Crystals that contain gold: elastic constant C44, mean nearest-neighbour distance, elastic constant C33 and elastic constant C13

Each row holds one of 9 crystals that contain gold. The columns give the elastic constant C44, mean nearest-neighbour distance, elastic constant C33 and elastic constant C13, calculated with MACE-MPA-0 in MACE.

```
crystal             C44 (GPa)  mean nearest-neighbour distance (Å)  C33 (GPa)  C13 (GPa)
Rb4AuIrC4 (P-3m1)         4.5                                2.181      268.4       5.99
Rb4AuRhC4 (P-3m1)         4.8                                2.173      234.6       8.17
Cs2GaAuI6 (P4/mmm)        7.4                                3.148       19.2      12.26
CuAuSn2 (P-6m2)          23.6                                2.685      118.4      50.58
CrAuTe2 (P-3m1)           4.0                                2.853       89.8      53.55
CoAuSn2 (P-3m1)          40.2                                2.634      189.8      63.76
Y2AgAuO4 (P-6m2)         13.2                                2.121      225.8      73.62
Al2Au3Pd3 (R-3m)         25.0                                2.662       97.0      79.09
Co3Au3Ru2 (P4mm)         63.9                                2.587      202.9     149.42
```

Cs2GaAuI6 has the largest mean nearest-neighbour distance, with 3.148 Å. Y2AgAuO4 has the smallest, with 2.121 Å. The elastic constant C33 mostly falls as the mean nearest-neighbour distance rises. Crystals with a larger mean nearest-neighbour distance usually show a lower elastic constant C33. Rb4AuIrC4 and Y2AgAuO4 go against this tendency. Rb4AuIrC4 has the larger mean nearest-neighbour distance of the two (2.181 Å against 2.121 Å). Yet its elastic constant C33 is higher (268.4 GPa against 225.8 GPa).